Below are calculated values of the minimum direct gaps for 13 crystals of space group R3m that contain selenium. The method throughout was HSE06@PBE, run in GPAW. The geometries used here come from an earlier relaxation with PBEsol. No calculation was needed for the mean atomic mass, which is fixed by the formula.

```
crystal    minimum direct gap (eV)  mean atomic mass (u)
ZnBeSe2                        3.4                    58
MgPbSe2                        2.2                    97
Zn3CdSeS3                      2.6                    60
LaInTeSe                       1.9                   115
GeSnTeSe                       0.3                    99
NaBiSe2                        2.1                    97
Cd2SeS                         1.5                    84
CsSe3Cl                        2.1                    81
SnPbTeSe                       0.2                   133
CdSnSeS                        1.7                    86
MgPbTeSe                       1.4                   110
HgPbSeS                        1.2                   130
ZnBeTeSe                       2.3                    70
```

The largest minimum direct gap in the table belongs to ZnBeSe2 (3.4 eV), and the smallest to SnPbTeSe (0.2 eV). Mean atomic mass and minimum direct gap broadly run against each other here: a higher mean atomic mass usually comes with a smaller minimum direct gap. Compare MgPbSe2 and Cd2SeS. Although MgPbSe2 has the higher mean atomic mass (97 u, with 84 u for Cd2SeS), its minimum direct gap is larger, at 2.2 eV against 1.5 eV. Mean minimum direct gap: 0.7 eV for the 3 crystals that contain tin, 2.1 eV for all the others. These results do not establish that each crystal can be made. Some have only ever been proposed on paper.